# Calculated density of states near the Fermi level and Fermi velocity of crystals of two elements

The density of states near the Fermi level and Fermi velocity of 12 crystals of two elements were computed with CP2K, using optB88-vdW, and are shown in the following table. All structures come from a preceding relaxation carried out with r2SCAN.

| crystal | DOS within 0.2 eV of the Fermi level (states/eV per atom) | mean Fermi velocity (×10⁵ m/s) |
|---|---|---|
| Pd2W (I4/mmm) | 0.7 | 1.91 |
| YHg (CsCl type) | 1.2 | 3.05 |
| NbCd (Pmma) | 0.8 | 3.72 |
| MgZr (R-3m) | 0.6 | 4.33 |
| IrRu (P-3m1) | 0.9 | 5.19 |
| AgB (P6_3/mmc) | 0.2 | 6.00 |
| PtB (P6_3/mmc) | 0.4 | 6.00 |
| YB2 (P6/mmm) | 0.3 | 6.07 |
| In2Ir (antifluorite) | 0.5 | 8.20 |
| In2Pd (P4/mmm) | 0.4 | 9.94 |
| MgB (P6_3/mmc) | 0.2 | 10.21 |
| InAg (C2/m) | 0.3 | 12.29 |

Crystals with a higher density of states near the Fermi level mostly have a lower Fermi velocity. The tendency does not hold for In2Pd and AgB. With 0.4 states/eV per atom against 0.2 states/eV per atom, In2Pd has the higher density of states near the Fermi level, but with 9.94 ×10⁵ m/s against 6.00 ×10⁵ m/s, its Fermi velocity is higher.

Another such case is IrRu compared with Pd2W. The density of states near the Fermi level of IrRu, 0.9 states/eV per atom, is higher than the 0.7 states/eV per atom found for Pd2W, yet the Fermi velocity of IrRu (5.19 ×10⁵ m/s) is higher than that of Pd2W (1.91 ×10⁵ m/s). Of the crystals in the table, InAg has the highest Fermi velocity (12.29 ×10⁵ m/s) and Pd2W the lowest (1.91 ×10⁵ m/s). If we separate the 3 crystals that contain indium from the rest, their mean Fermi velocity is 10.14 ×10⁵ m/s, against 5.16 ×10⁵ m/s for the rest.